Listed here are 7 crystals that contain iron, each with its elastic constant C13 and basal-plane Drude plasma energy as calculated in VASP 6.6.1 at the PBE level.

\begin{tabular}{lrrr}
\hline
crystal & structure & C13 (GPa) & basal-plane Drude plasma energy (eV) \\
\hline
Fe2CoNi & P4/mmm & 167 & 6.08 \\
FePt & P4/mmm & 153 & 6.76 \\
FeNi & P4/mmm & 142 & 6.42 \\
FeCoNi & I4mm & 141 & 6.13 \\
Fe2PdPt & P4/mmm & 137 & 6.51 \\
FePd & P4/mmm & 128 & 6.47 \\
FeSe & NiAs type & 46 & 4.84 \\
\hline
\end{tabular}

Knowing the elastic constant C13 of a crystal here does not tell you much about its basal-plane Drude plasma energy, since the two are not related in any obvious way. The series FeNi 6.42 eV, FePd 6.47 eV, FePt 6.76 eV replaces one element by the next heavier one in its group, and the basal-plane Drude plasma energy increases each time.